# Crystals that contain molybdenum, density of states near the Fermi level, volume per atom and density

We calculated density of states near the Fermi level, volume per atom and density for 13 crystals that contain molybdenum with r2SCAN, running VASP. The values follow. The mean atomic mass column follows directly from each formula. Whether every crystal here can actually be made is not shown by calculations of this kind. Some exist only on paper.

```
crystal,structure,DOS within 0.2 eV of the Fermi level (states/eV per atom),volume per atom (Å³),mean atomic mass (u),density (g/cm³)
Al2NiMo,Heusler,0.794,13.4,52.2,6.45
PtMo3,Cu3Au type,0.758,15.4,120.7,13.00
MoSiC,I4mm,0.610,12.6,45.3,5.99
CuMo,P4/nmm,0.563,13.9,79.7,9.51
NbMo2CN2,I4mm,0.528,10.8,54.1,8.31
TaMo2,CdI2 type,0.490,16.4,124.3,12.59
TiMo7,C2/m,0.470,15.7,89.9,9.54
TaWMo,Amm2,0.443,16.5,153.6,15.50
ZrTi2Mo2N5,C2/m,0.432,10.4,44.9,7.19
NbMoSi2Ge2,F222,0.423,14.9,65.0,7.24
Ta2W2Mo3,C2/m,0.407,16.3,145.3,14.77
VMo3N4,P-3m1,0.398,9.7,49.4,8.45
Ta2WMoN4,P3m1,0.294,10.5,87.2,13.84
```

At the ends of the density range stand MoSiC, with 5.99 g/cm³, and TaWMo, with 15.50 g/cm³. Mean atomic mass and density tend to rise together in this table. The tendency fails for TaMo2 and Ta2WMoN4: mean atomic mass 124.3 u against 87.2 u, density 12.59 g/cm³ against 13.84 g/cm³. The crystal with the higher mean atomic mass, TaMo2, has the lower density. TaMo2 has the heavier atoms but is still the less dense of the two, because they take up more room: 16.4 Å³ per atom against 10.5 Å³ for Ta2WMoN4. Averaged over the 3 crystals that contain tungsten, the density is 14.70 g/cm³, against 8.83 g/cm³ for the rest.